### Band gap, surface energy and ionisation energy of films that contain silver

For this report, 14 films that contain silver were studied. Their band gap, surface energy and ionisation energy, as calculated with PBEsol in GPAW, are shown in the table.

| crystal | crystal structure | film | band gap (eV) | surface energy (J/m²) | ionisation energy (eV) |
|---|---|---|---|---|---|
| CuAgSnSe3(010) | Cm | 6.2 Å | 0.16 | 0.357 | 5.06 |
| Ag3SnP7(010) | P2_1/m | 16.5 Å | 0.23 | 0.982 | 5.11 |
| Ag2Te(010) | P2_1/c | 6.6 Å | 0.47 | 0.306 | 4.85 |
| NaAgO2(100) | C2/m | 8.4 Å | 0.65 | 0.256 | 5.45 |
| BaTiAg2Se4(010) | I222 | 11.2 Å | 0.68 | 0.195 | 5.47 |
| AgCl(110) | rock salt | 9.6 Å | 0.77 | 0.387 | 5.45 |
| BaAg2SnSe4(010) | I222 | 11.1 Å | 0.93 | 0.246 | 5.09 |
| LuAgSe2(001) | P2_12_12_1 | 13.4 Å | 1.03 | 0.527 | 5.81 |
| AlGaAg2As2I2(100) | C2 | 6.1 Å | 1.15 | 0.287 | 4.83 |
| Ag2SO4(010) | Fddd | 5.7 Å | 1.42 | 0.228 | 6.28 |
| AgHF2(11-20) | R-3m | 9.2 Å | 1.70 | 0.191 | 5.81 |
| GaAgAsBr(010) | Cc | 4.2 Å | 2.14 | 0.185 | 5.69 |
| Ag5Br2Cl3(100) | Immm | 3.9 Å | 2.26 | 0.156 | 6.26 |
| NaAgH2F4(010) | C2/m | 5.3 Å | 2.85 | 0.216 | 5.77 |

Ag2SO4(010) has the highest ionisation energy in the table (6.28 eV), while the lowest ionisation energy belongs to AlGaAg2As2I2(100) (4.83 eV). On the whole, the ionisation energy tends to be higher where the band gap is larger. AlGaAg2As2I2(100) and NaAgO2(100) go against this tendency. AlGaAg2As2I2(100) has the larger band gap of the two (1.15 eV against 0.65 eV), but its ionisation energy (4.83 eV) is lower than that of NaAgO2(100) (5.45 eV). The same kind of deviation appears for NaAgH2F4(010) and Ag2SO4(010). The band gap of NaAgH2F4(010) is larger (2.85 eV against 1.42 eV), while its ionisation energy, 5.77 eV, is lower than the value of 6.28 eV for Ag2SO4(010). If the table is split, the 3 crystals that contain tin give a mean ionisation energy of 5.09 eV, and the remaining crystals give 5.61 eV.